The table below lists the effective hole mass and band gap of 15 crystals that contain zinc. All values were calculated with r2SCAN in VASP.

```json
[
  {"crystal": "ZnSnAsP", "structure": "P-4", "hole mass (mₑ)": 0.13, "band gap (eV)": 0.8},
  {"crystal": "Zn3Cd3Te4Se2", "structure": "Pm", "hole mass (mₑ)": 0.23, "band gap (eV)": 0.8},
  {"crystal": "ZnHgSnTe3", "structure": "Cm", "hole mass (mₑ)": 0.55, "band gap (eV)": 0.8},
  {"crystal": "ZnInPTe", "structure": "R3m", "hole mass (mₑ)": 0.19, "band gap (eV)": 0.9},
  {"crystal": "ZnP2C", "structure": "I-42d", "hole mass (mₑ)": 0.38, "band gap (eV)": 1.0},
  {"crystal": "Zn3CdHg2S6", "structure": "Cm", "hole mass (mₑ)": 0.32, "band gap (eV)": 1.1},
  {"crystal": "MgZn6CdO8", "structure": "Pm", "hole mass (mₑ)": 0.72, "band gap (eV)": 1.2},
  {"crystal": "Zn3CdTeSe3", "structure": "R3m", "hole mass (mₑ)": 0.28, "band gap (eV)": 1.3},
  {"crystal": "TaZn2N3", "structure": "C2/m", "hole mass (mₑ)": 0.53, "band gap (eV)": 1.4},
  {"crystal": "Zn5HgSe2S4", "structure": "Cm", "hole mass (mₑ)": 0.44, "band gap (eV)": 1.4},
  {"crystal": "HfZnN2", "structure": "R-3m", "hole mass (mₑ)": 0.59, "band gap (eV)": 2.0},
  {"crystal": "Zn6SeS5", "structure": "P3m1", "hole mass (mₑ)": 0.46, "band gap (eV)": 2.2},
  {"crystal": "Zn2As2O7", "structure": "C2/m", "hole mass (mₑ)": 1.58, "band gap (eV)": 2.7},
  {"crystal": "MgZn3Cl8", "structure": "Immm", "hole mass (mₑ)": 1.46, "band gap (eV)": 3.7},
  {"crystal": "Mg7ZnO8", "structure": "P2/m", "hole mass (mₑ)": 2.36, "band gap (eV)": 4.7}
]
```

- Separating the 3 crystals that contain magnesium from the others gave a mean band gap of 3.2 eV for the former and 1.4 eV for the latter.
- A tendency was apparent for the band gap to be larger in crystals whose effective hole mass was larger.
- A comparison of ZnHgSnTe3 and Zn3CdTeSe3 gave a contrary result: ZnHgSnTe3 had a larger effective hole mass (0.55 mₑ, against 0.28 mₑ for Zn3CdTeSe3), but its band gap was smaller (0.8 eV, against 1.3 eV).
- A further exception was MgZn6CdO8, which had a larger effective hole mass than Zn6SeS5 (0.72 mₑ against 0.46 mₑ), yet its band gap of 1.2 eV was smaller than that of Zn6SeS5, at 2.2 eV.